In this section I turn to 12 crystals of two elements. Their densities of states near the Fermi level, as listed below, come from calculations with PBEsol that I carried out in CP2K. The geometries come from an earlier relaxation with PBE. Note that only the mean atomic mass is not calculated here: it is determined by the formula.

```
crystal   structure  DOS within 0.2 eV of the Fermi level (states/eV per atom)  mean atomic mass (u)
TaNb           Cmmm                                                       1.41                136.93
TaMn           Cmmm                                                       1.13                117.94
CoAg        WC type                                                       1.05                 83.40
CuW          P4/mmm                                                       0.80                123.69
Ta2Ag        I4/mcm                                                       0.78                156.59
ZrIr3    Cu3Au type                                                       0.70                166.97
TiAs       P6_3/mmc                                                       0.45                 61.39
In2B           Pnnm                                                       0.33                 80.15
TiSi           Pnma                                                       0.31                 37.98
Pt2Si3     P6_3/mmc                                                       0.31                 94.88
NiGe           Pnma                                                       0.29                 65.66
Al3Ni2        P-3m1                                                       0.27                 39.67
```

Of the crystals in the table, TaNb has the highest density of states near the Fermi level, 1.41 states/eV per atom, and Al3Ni2 the lowest, 0.27 states/eV per atom. Looking down the table, I see that the crystals with a higher density of states near the Fermi level mostly show a higher mean atomic mass too.

A counterexample: TaMn (density of states near the Fermi level 1.13 states/eV per atom, mean atomic mass 117.94 u) and ZrIr3 (density of states near the Fermi level 0.70 states/eV per atom, mean atomic mass 166.97 u). The density of states near the Fermi level of TaMn is higher, yet its mean atomic mass is lower. The mean density of states near the Fermi level is 1.11 states/eV per atom for the 3 crystals that contain tantalum and 0.50 states/eV per atom for all the others.